## Computed density of states near the Fermi level, change in volume per atom and distance to the site's neighbours for point defects in crystals that contain nitrogen

This table lists 12 point defects in crystals that contain nitrogen with their density of states near the Fermi level, change in volume per atom and distance to the site's neighbours. All values were calculated with PBEsol in the unnamed code.

| crystal | crystal structure | defect | DOS within 0.4 eV of the Fermi level (states/eV per atom) | change in volume (%) | mean distance to neighbours (Å) |
|---|---|---|---|---|---|
| Hf2Ti3CN4 | R-3m | 25% B | 0.352 | 3.63 | 2.2859 |
| Nb4N5 | I4/m | 5% P | 0.289 | 2.80 | 2.3156 |
| Nb2WCN2 | Amm2 | Sb-doped, cell of 30 atoms | 0.150 | 1.59 | 2.3867 |
| WN | WC type | 12.5% B | 0.435 | 1.00 | 2.1946 |
| TaNbN2 | P-6m2 | 6.25% F | 0.197 | 0.98 | 2.2914 |
| TiTa2Nb2N5 | C2/m | 20% O | 0.354 | 0.93 | 2.2914 |
| ZrHf2Ta3N6 | P3m1 | 16.7% Nb | 0.302 | 0.03 | 2.2116 |
| ZrHf7CN7 | Cm | O-doped, cell of 32 atoms | 0.236 | 0.02 | 2.3092 |
| Zr2CN | Pmmm | O-doped, +3% biaxial strain in the (100) plane, cell of 32 atoms | 0.271 | -0.07 | 2.4123 |
| NbN | WC type | Ni-doped, cell of 36 atoms | 0.205 | -0.75 | 2.3064 |
| Zr3Hf2NbN6 | P3m1 | 16.7% Ta | 0.283 | -1.04 | 2.2197 |
| Y8C3N | R-3m | 12.5% Hf | 0.825 | -4.19 | 2.1924 |

The highest density of states near the Fermi level in the table belongs to Y8C3N with 12.5% Hf, at 0.825 states/eV per atom, and the lowest to Sb-doped Nb2WCN2, at 0.150 states/eV per atom. Crystals with a larger distance to the site's neighbours mostly have a lower density of states near the Fermi level, though not every pair follows this. Not every pair follows this. Nb4N5 with 5% P has a larger distance to the site's neighbours than TaNbN2 with 6.25% F, 2.3156 Å against 2.2914 Å, yet its density of states near the Fermi level is higher: 0.289 states/eV per atom against 0.197 states/eV per atom. TiTa2Nb2N5 with 20% O and Zr3Hf2NbN6 with 16.7% Ta form a further exception. The distance to the site's neighbours of TiTa2Nb2N5 with 20% O, 2.2914 Å, is larger than the 2.2197 Å of Zr3Hf2NbN6 with 16.7% Ta, whereas the density of states near the Fermi level of TiTa2Nb2N5 with 20% O, 0.354 states/eV per atom, is higher than the 0.283 states/eV per atom of Zr3Hf2NbN6 with 16.7% Ta. A mean density of states near the Fermi level of 0.246 states/eV per atom is found for the 6 crystals that contain niobium, and one of 0.403 states/eV per atom for all others. With distance to the site's neighbours values of 2.1946 Å and 2.1924 Å, WN with 12.5% B and Y8C3N with 12.5% Hf are almost alike in this respect. Their density of states near the Fermi level, however, differs clearly, at 0.435 states/eV per atom and 0.825 states/eV per atom.